### Elastic constant C12, lattice parameter a and elastic constant C13 of crystals of space group P-4m2 that contain phosphorus

Calculations with PET-OMat-S in UPET gave elastic constant C12, lattice parameter a and elastic constant C13 for 20 crystals of space group P-4m2 that contain phosphorus, as tabulated below.

| crystal | C12 (GPa) | a (Å) | C13 (GPa) |
|---|---|---|---|
| In6Sb5P | 20.1 | 4.61 | 32 |
| Li2HfCoP2 | 49.7 | 3.85 | 32 |
| In2SbP | 17.8 | 4.45 | 35 |
| Ga2SbP | 17.3 | 4.14 | 37 |
| Li2FeCoP2 | 48.7 | 3.68 | 41 |
| Al2SbP | 23.4 | 4.14 | 45 |
| Li2MnCoP2 | 28.3 | 3.70 | 48 |
| InAuP2 | 45.7 | 4.43 | 53 |
| Al2Ga3InP6 | 27.4 | 3.94 | 54 |
| AlInP2 | 31.0 | 4.04 | 54 |
| GaAlP2 | 27.3 | 3.90 | 55 |
| Al3AsP2 | 29.9 | 3.95 | 57 |
| Co2PCl | 40.5 | 2.91 | 57 |
| InBP2 | 48.8 | 3.59 | 66 |
| B2SbP | 31.9 | 3.47 | 66 |
| Ni2PBr | 24.6 | 3.24 | 67 |
| Ga2PN | 23.0 | 3.57 | 70 |
| InB3P4 | 47.4 | 3.36 | 85 |
| Ti4Ni3P8 | 92.4 | 3.47 | 99 |
| B2PN | 63.5 | 2.92 | 117 |

At the top of the lattice parameter a range is In6Sb5P with 4.61 Å. At the bottom is Co2PCl with 2.91 Å. The table shows a tendency for elastic constant C13 to be lower where lattice parameter a is larger. The tendency does not hold for InAuP2 and Li2HfCoP2. With lattice parameter a values of 4.43 Å and 3.85 Å, the elastic constant C13 of InAuP2 is higher: 53 GPa against 32 GPa.